## Calculated values of maximum atomic spin moment, density of states near the Fermi level and degree of spin polarisation near the Fermi level across crystals that contain barium

Below we give the maximum atomic spin moment, density of states near the Fermi level and degree of spin polarisation near the Fermi level for 15 crystals that contain barium, as calculated with PBE in GPAW 26.7.0. All calculations use structures that we first relax with PBEsol.

```
crystal,structure,max. spin moment of an atom (μB),DOS within 0.2 eV of the Fermi level (states/eV per atom),degree of spin polarisation (%)
BaFeTeS,Pmm2,2.5,0.91,59.0
BaTi2Sb2S,P4/mmm,0.5,0.87,24.7
BaMnAu2,P4/mmm,3.9,0.66,43.0
BaMnCu2,P4/mmm,3.6,0.66,32.7
Ba2CaOsO6,Fm-3m,1.1,0.48,75.9
BaHfTi2O6,R32,0.6,0.38,48.1
Ba2CoMoO6,P4/mmm,2.3,0.37,58.9
Ba2CoHgO4,P4/mmm,1.6,0.37,49.6
Ba2TaRuO6,Fm-3m,0.7,0.34,82.8
BaYCrCuO5,P4mm,2.4,0.29,77.8
Ba2SrIrO6,Fm-3m,1.4,0.28,28.2
Ba2FeMoO6,P4/mmm,3.4,0.28,34.3
Ba2MnFeO6,P4/mmm,2.9,0.27,48.1
Ba2CuI2Cl4,I4/mmm,0.1,0.24,3.5
BaYFeCuO5,P4mm,3.4,0.23,8.0
```

With 3.9 μB, BaMnAu2 reaches the largest maximum atomic spin moment of the set. Ba2CuI2Cl4 marks the other end with 0.1 μB. Across the table, the maximum atomic spin moment gives no clear indication of the degree of spin polarisation near the Fermi level. We split the table into the 3 crystals that contain manganese and the others. Their mean maximum atomic spin moment is 3.5 μB and 1.7 μB, respectively.